## How point defects in crystals that contain selenium differ in maximum shift of a host atom and gap between filled and empty levels

The table below lists the maximum shift of a host atom and gap between filled and empty levels of 10 point defects in crystals that contain selenium, all calculated with PBE+D3(BJ) in VASP.

```
crystal,crystal structure,defect,max. shift of a host atom (Å),gap between filled and empty levels (eV)
W4Se3S5,Pm,"W interstitial, cell of 25 atoms",1.03,0.000
Hf2SeS3,P3m1,"Hf interstitial, cell of 25 atoms",0.15,0.000
Sb4Te5Se,P1,"Sb-on-Te antisite (site 1 of 5), cell of 30 atoms",0.15,0.000
TiSn2Se6,P-3m1,"Sn-on-Ti antisite, cell of 36 atoms",0.13,0.000
BiSb3Te3Se3,R3m,"Se vacancy (site 2 of 3), cell of 29 atoms",0.12,0.067
BiSb3Te4Se2,Pm,"Bi-on-Sb antisite (site 1 of 3), cell of 30 atoms",0.10,0.069
Mo2TeSe3,P3m1,"Se vacancy (site 3 of 3), −1.5% biaxial strain in the (0001) plane, cell of 23 atoms",0.08,0.185
W2Mo2SeS7,Pm,"S-on-Mo antisite (next to 6 S), cell of 24 atoms",0.06,0.042
Sb6Te6Se2S,Cm,"S-on-Se antisite, cell of 30 atoms",0.05,0.363
WMoTeSe3,P3m1,"Te-on-Se antisite (site 2 of 3), cell of 24 atoms",0.05,0.543
```

Where the maximum shift of a host atom is larger, the gap between filled and empty levels is mostly smaller. The Bi-on-Sb antisite in BiSb3Te4Se2 and the S-on-Mo antisite in W2Mo2SeS7 go against this tendency. The Bi-on-Sb antisite in BiSb3Te4Se2 has the larger maximum shift of a host atom (0.10 Å against 0.06 Å), yet its gap between filled and empty levels is larger than that of the S-on-Mo antisite in W2Mo2SeS7: 0.069 eV compared with 0.042 eV. For maximum shift of a host atom, the 3 crystals that contain tungsten average 0.38 Å, against 0.11 Å for the others.